Minimum optical phonon frequency, band gap, density and maximum zone-centre phonon frequency without LO shift of crystals that contain oxygen

The following values of minimum optical phonon frequency, band gap, density and maximum zone-centre phonon frequency without LO shift were obtained by calculation for 8 crystals that contain oxygen. All calculations used PBEsol as implemented in VASP.

<table>
<tr><th>crystal</th><th>min. optical phonon at Γ (cm⁻¹)</th><th>band gap (eV)</th><th>density (g/cm³)</th><th>max. phonon at Γ, no LO shift (cm⁻¹)</th></tr>
<tr><td>TiSiSn2O8 (Cmm2)</td><td>130.40</td><td>1.93</td><td>5.774</td><td>794.2</td></tr>
<tr><td>NbInO4 (Cmmm)</td><td>−88.82</td><td>2.03</td><td>6.099</td><td>774.2</td></tr>
<tr><td>Ag3AsO4 (P-43n)</td><td>−35.64</td><td>0.00</td><td>6.786</td><td>731.1</td></tr>
<tr><td>Ba4Zr3SnO12 (P4/mmm)</td><td>59.03</td><td>2.82</td><td>6.498</td><td>721.7</td></tr>
<tr><td>LaLuO3 (R-3c)</td><td>−118.42</td><td>3.82</td><td>8.432</td><td>654.1</td></tr>
<tr><td>LaTiO3 (cubic perovskite)</td><td>73.74</td><td>0.00</td><td>6.537</td><td>644.1</td></tr>
<tr><td>InCu3O2 (R-3m)</td><td>74.47</td><td>0.00</td><td>6.051</td><td>620.2</td></tr>
<tr><td>NaAgO (half-Heusler)</td><td>115.69</td><td>0.00</td><td>5.599</td><td>244.4</td></tr>
</table>

A higher density mostly goes together with a lower minimum optical phonon frequency in this table. Against the tendency, LaTiO3 shows a higher density than NbInO4 (6.537 g/cm³ against 6.099 g/cm³) together with a higher minimum optical phonon frequency (73.74 cm⁻¹ against −88.82 cm⁻¹).

Among these crystals the minimum optical phonon frequency is highest for TiSiSn2O8 (130.40 cm⁻¹) and lowest for LaLuO3 (−118.42 cm⁻¹). Although NbInO4 and InCu3O2 are close in density, at 6.099 g/cm³ and 6.051 g/cm³, their minimum optical phonon frequency is −88.82 cm⁻¹ and 74.47 cm⁻¹ respectively. A remark on the table that follows: imaginary phonon frequencies are recorded as negative numbers. Their presence means that the structure is unstable in the form considered.